## Results for crystals that contain gallium: band gap and effective hole mass

The table lists 18 crystals that contain gallium with their band gap and effective hole mass. We calculated these values with r2SCAN, using VASP. Before computing these properties, we relaxed each structure with PBEsol. We list the mean atomic mass for reference. It derives from the formula, not from the calculations.

| crystal | structure | band gap (eV) | hole mass (mₑ) | mean atomic mass (u) |
|---|---|---|---|---|
| Al3Ga2In2P7 | I-4m2 | 1.879 | 0.3 | 47.6 |
| Al3GaO6 | R3 | 5.652 | 1.8 | 24.7 |
| Ga3SbAsP | Imm2 | 0.691 | 0.1 | 72.8 |
| GaInCdSe4 | I-4 | 1.608 | 0.3 | 87.5 |
| Sc2Al2GaN5 | R-3m | 1.049 | 0.6 | 28.4 |
| ScAl6GaN8 | P1 | 4.242 | 2.0 | 24.3 |
| GaInSeS | Pm | 1.140 | 0.5 | 73.9 |
| Ga6As5P | P3m1 | 1.109 | 0.1 | 68.7 |
| Al4GaSb5 | R3m | 0.989 | 0.2 | 78.6 |
| Y2ScGaN4 | C2/m | 1.033 | 0.5 | 43.6 |
| Y4Sc2GaInN8 | Cm | 1.203 | 0.6 | 46.4 |
| Al3Ga2Sb2As3 | Cm | 1.180 | 0.2 | 68.9 |
| La2ScGaO6 | P4/mmm | 3.377 | 0.8 | 48.8 |
| Y6ScGaN8 | P2/m | 0.724 | 0.4 | 47.5 |
| Ga2BiN3 | Cm | 0.808 | 1.4 | 65.1 |
| Al2GaAs2P | Cm | 1.747 | 0.3 | 50.8 |
| Li2AlGaO4 | C2/m | 5.583 | 1.2 | 21.8 |
| AlGa4In2P7 | Imm2 | 1.640 | 0.3 | 53.7 |

In most cases, the crystals with a higher mean atomic mass have a smaller effective hole mass. Ga2BiN3 and Y2ScGaN4 form an exception. Ga2BiN3 leads in mean atomic mass, with 65.1 u against 43.6 u. Its effective hole mass is larger nonetheless, with 1.4 mₑ against 0.5 mₑ. We separate the 3 crystals that contain oxygen from the rest. Their mean effective hole mass is 1.3 mₑ, against 0.5 mₑ for the others. The results say nothing about whether all of these crystals can be made. Several may exist only on paper.